## Calculated change in volume per atom, distance to the site's neighbours, maximum atomic spin moment and density of states near the Fermi level for point defects in crystals that contain chromium

Collected here are 8 point defects in crystals that contain chromium together with their change in volume per atom, distance to the site's neighbours, maximum atomic spin moment and density of states near the Fermi level, as calculated in the unnamed plane-wave code with PBE.

```
crystal    crystal structure                      defect  change in volume (%)  mean distance to neighbours (Å)  max. spin moment of an atom (μB)  DOS within 0.4 eV of the Fermi level (states/eV per atom)
CrWSi2Ge2               Amm2  Ni-doped, cell of 36 atoms                   0.0                             2.61                              0.20                                                      0.413
CrMo7N8                   Cm   O-doped, cell of 32 atoms                   0.5                             2.27                              0.61                                                      0.420
Ti3Cr2N5                R-3m                       20% C                   1.4                             2.13                              2.18                                                      0.434
CrN                   I4/mmm   S-doped, cell of 32 atoms                   3.2                             2.30                              2.12                                                      0.479
CrSb2                   Pnnm  Si-doped, cell of 24 atoms                  -2.7                             2.61                              2.91                                                      0.493
HfTaCr4N6               P3m1                    8.33% Ru                   0.8                             2.23                              1.81                                                      0.565
LaCrSb3                 Pbcm                       25% V                   0.2                             2.83                              2.57                                                      0.572
CrNiAs                 P-62m  Si-doped, cell of 27 atoms                  -1.3                             2.39                              2.72                                                      0.613
```

Crystals with a larger maximum atomic spin moment tend to have a higher density of states near the Fermi level as well. Not every pair fits, however. Compared with HfTaCr4N6 with 8.33% Ru, Ti3Cr2N5 with 20% C has the larger maximum atomic spin moment, 2.18 μB against 1.81 μB, and still its density of states near the Fermi level of 0.434 states/eV per atom is lower than the 0.565 states/eV per atom of HfTaCr4N6 with 8.33% Ru. The density of states near the Fermi level ranges from 0.413 states/eV per atom for Ni-doped CrWSi2Ge2 up to 0.613 states/eV per atom for Si-doped CrNiAs.